Survey of Fermi velocity, density of states at the Fermi level and volume per atom across crystals of space group P-6m2

For each of 6 crystals of space group P-6m2, the Fermi velocity, density of states at the Fermi level and volume per atom given in the table were obtained from PBE calculations carried out with GPAW.

```
crystal  mean Fermi velocity (×10⁵ m/s)  DOS at the Fermi level (states/eV per atom)  volume per atom (Å³)
HfAlW                              5.95                                          0.4                 17.91
Cu2BiBr                            5.67                                          0.3                 21.31
Cd2BiBr                            5.50                                          0.5                 30.54
TiAlW                              4.92                                          0.5                 16.01
TaAlW                              4.72                                          0.6                 17.03
NbAlW                              4.39                                          0.7                 16.89
```

The highest Fermi velocity in the table belongs to HfAlW, with 5.95 ×10⁵ m/s. At the other end of the range lies NbAlW, with 4.39 ×10⁵ m/s. An inverse relation between Fermi velocity and density of states at the Fermi level is apparent. Crystals whose Fermi velocity is higher generally have a lower density of states at the Fermi level, though not in every case. An exception is HfAlW. Its Fermi velocity (5.95 ×10⁵ m/s) is higher than that of Cu2BiBr (5.67 ×10⁵ m/s), yet its density of states at the Fermi level, 0.4 states/eV per atom, is higher than the 0.3 states/eV per atom of Cu2BiBr.